**Lattice parameter a, formation energy and band gap for crystals of space group P-43m: calculated values**

For 6 crystals of space group P-43m, we calculated lattice parameter a, formation energy and band gap with r2SCAN+D3(BJ) as implemented in the unnamed code, and the results are collected below.

```json
[
  {"crystal": "Na3Li5Se4", "a (Å)": 6.27, "formation energy (eV/atom)": -1.3383, "band gap (eV)": 3.452},
  {"crystal": "Na7LiSe4", "a (Å)": 6.64, "formation energy (eV/atom)": -1.2870, "band gap (eV)": 2.852},
  {"crystal": "ZnCd3Se4", "a (Å)": 5.98, "formation energy (eV/atom)": -0.7491, "band gap (eV)": 1.226},
  {"crystal": "Ag4BrCl3", "a (Å)": 6.01, "formation energy (eV/atom)": -0.5580, "band gap (eV)": 1.588},
  {"crystal": "Ag4Br3Cl", "a (Å)": 6.14, "formation energy (eV/atom)": -0.5241, "band gap (eV)": 1.532},
  {"crystal": "ZnCd3Te4", "a (Å)": 6.41, "formation energy (eV/atom)": -0.5197, "band gap (eV)": 1.333}
]
```

The highest formation energy in the table belongs to ZnCd3Te4 (-0.5197 eV/atom), the lowest to Na3Li5Se4 (-1.3383 eV/atom). There is a clear tendency in the table for a larger band gap to come with a lower formation energy. The tendency does not hold for Ag4Br3Cl compared with ZnCd3Se4. Although the band gap of Ag4Br3Cl is larger, at 1.532 eV against 1.226 eV, its formation energy of -0.5241 eV/atom is higher than the -0.7491 eV/atom of ZnCd3Se4. Taking the 3 crystals that contain selenium on their own gives a mean formation energy of -1.1248 eV/atom, against -0.5339 eV/atom for the others.